The table below listed the work function and density of states near the Fermi level of 12 sheets that contain niobium, all calculated with PBE in CP2K. The calculations started from structures that had been relaxed with PBE+D3(BJ).

| crystal | form | work function (eV) | DOS within 0.2 eV of the Fermi level (states/eV per atom) |
|---|---|---|---|
| NbO2 | 2 layers | 7.476 | 0.691 |
| ScNbS4 | single layer | 6.238 | 0.101 |
| NbS2 | 2 layers | 6.183 | 0.818 |
| NbVSnS6 | single layer | 5.942 | 0.380 |
| Nb3Se2S4 | single layer | 5.863 | 0.853 |
| NbSnS4 | 4 layers | 5.847 | 0.426 |
| TaNbPdS6 | single layer | 5.689 | 0.159 |
| Nb2NiS5 | 2 layers | 5.540 | 0.216 |
| NbSe2 | single layer | 5.520 | 0.868 |
| NbWSe4 | 2 layers | 5.422 | 0.540 |
| NbWTe4 | single layer | 4.614 | 0.255 |
| NbCoTe2 | single layer | 4.351 | 0.804 |

The density of states near the Fermi level did not follow the work function in any clear way here.